Here we compare 10 crystals of space group P3m1 by their elastic constant C33, minimum optical phonon frequency, density and shear modulus. The values are not measured but calculated, with PBE+D3(BJ) in GPAW.

| crystal | C33 (GPa) | min. optical phonon at Γ (cm⁻¹) | density (g/cm³) | shear modulus (GPa) |
|---|---|---|---|---|
| HfPI | 48 | 81 | 7.1 | 24 |
| Al3AsP2 | 161 | 76 | 2.9 | 45 |
| ZrAsBr | 44 | 95 | 5.4 | 21 |
| Zr2Se3S | 50 | 30 | 5.3 | 28 |
| ZrPI | 51 | 95 | 5.3 | 24 |
| HfSnSe3S | 39 | 25 | 6.5 | 24 |
| GaIn3Te4 | 34 | 20 | 5.7 | 15 |
| RhAsI | 68 | 98 | 7.6 | 21 |
| Zr2SeS3 | 49 | 32 | 4.4 | 28 |
| ScInO3 | 79 | 84 | 5.3 | 30 |

By and large, elastic constant C33 and shear modulus rise together in this table, with a higher elastic constant C33 usually meaning a higher shear modulus. Compare RhAsI with Zr2SeS3. The elastic constant C33 of RhAsI is 68 GPa, that of Zr2SeS3 49 GPa, and yet the shear modulus of RhAsI (21 GPa) is lower than that of Zr2SeS3 (28 GPa). Dividing the table into the 3 crystals that contain arsenic and those that do not gives mean elastic constant C33 values of 91 GPa and 50 GPa respectively. The highest elastic constant C33 in the table belongs to Al3AsP2, at 161 GPa, and the lowest to GaIn3Te4, at 34 GPa.